# Calculated volume per atom, band gap and formation energy for crystals of space group Pmn2_1 that contain oxygen

This table lists the volume per atom, band gap and formation energy of 16 crystals of space group Pmn2_1 that contain oxygen. We calculate all values with PBEsol in VASP 6.6.1.

```
crystal     volume per atom (Å³)  band gap (eV)  formation energy (eV/atom)
GePbO4                      11.7          0.189                      −1.263
Li3BiO4                     11.9          1.349                      −1.580
VSO                         13.1          0.000                      −1.543
CaMgO2                      13.6          2.978                      −2.797
TaNbO5                      13.8          2.060                      −2.830
VWO4                        10.4          0.000                      −2.228
Cs3KP2O6F2                  19.3          4.676                      −2.478
RuSO                        11.9          1.261                      −0.811
TaSbO4                      13.7          2.048                      −2.130
KLaSi2O6                    15.6          2.725                      −2.611
TaBiO4                      14.0          2.319                      −2.125
NbVO4                       10.8          0.000                      −2.600
TiWO4                       10.8          0.000                      −2.535
TaAsO4                      12.7          2.061                      −2.056
LaTaO4                      24.0          4.026                      −3.112
TaVO4                       11.0          0.000                      −2.662
```

The data show a tendency for the volume per atom to follow the band gap, so crystals with a larger band gap mostly show a larger volume per atom. GePbO4 and VSO run against this tendency: GePbO4 has the larger band gap (0.189 eV against 0.000 eV), yet its volume per atom is smaller (11.7 Å³ against 13.1 Å³).